**Comparing minimum direct gaps across crystals with the antifluorite structure**

For 7 crystals with the antifluorite structure, we compute the minimum direct gaps with LDA, using Elk 10.4.9, and collect the results in the table below. The calculations use crystal structures that we relax beforehand with PBEsol. The formula of each crystal fixes its mean atomic mass, so this column is not a result of the calculations.

| crystal | mean atomic mass (u) | minimum direct gap (eV) |
|---|---|---|
| Li2Se | 30.95 | 3.31 |
| Na2S | 26.01 | 2.31 |
| K2S | 36.75 | 2.40 |
| Ca2Ge | 50.93 | 0.51 |
| Li2O | 9.96 | 5.40 |
| K2Se | 52.39 | 2.10 |
| Li2S | 15.31 | 4.18 |

The minimum direct gap and the mean atomic mass mostly move in opposite directions: a larger minimum direct gap usually comes with a lower mean atomic mass. Compared with Na2S, Li2Se goes against the trend. It has a larger minimum direct gap, 3.31 eV instead of 2.31 eV, and still its mean atomic mass of 30.95 u is higher than the 26.01 u of Na2S. Along Li2S 4.18 eV, Na2S 2.31 eV, K2S 2.40 eV, where each step swaps one element for the next member of its group, the minimum direct gap shows no consistent trend. If we split the table, the 3 crystals that contain lithium reach a mean minimum direct gap of 4.30 eV, and the rest reach 1.83 eV.